Calculated mean nearest-neighbour distance and surface energy of films with (100) faces

Here we compare 9 films with (100) faces in terms of their mean nearest-neighbour distance and surface energy. The values were computed with PET-OMAD-S, using UPET 0.3.1.

```
crystal	crystal structure	film	mean nearest-neighbour distance (Å)	surface energy (J/m²)
ZnTl2GeSe4(100)	I-42m	7.9 Å	2.59	0.18
AlIn2Sb2N(100)	I-4m2	4.1 Å	2.36	0.41
InPd2(100)	Pnma	8.4 Å	2.69	1.35
ZrHfAu4(100)	C2/m	4.4 Å	2.86	1.54
WGe2(100)	I4/mmm	5.0 Å	2.53	1.89
TiTaSi4(100)	Amm2	7.1 Å	2.47	2.01
TaNb(100)	P2_1/m	8.4 Å	2.69	2.55
ScTaB2(100)	Pmn2_1	6.3 Å	2.04	2.96
W6Mo(100)	C2/m	9.0 Å	2.60	3.66
```

The surface energy is highest for W6Mo(100) (3.66 J/m²) and lowest for ZnTl2GeSe4(100) (0.18 J/m²). No clear connection between the mean nearest-neighbour distance and the surface energy emerges from these data.

For the 3 crystals that contain tantalum, the surface energy averages 2.51 J/m². The other crystals in the table average 1.51 J/m². Compare ZnTl2GeSe4(100) and W6Mo(100): the mean nearest-neighbour distance is 2.59 Å and 2.60 Å, nearly identical, whereas the surface energy is 0.18 J/m² and 3.66 J/m².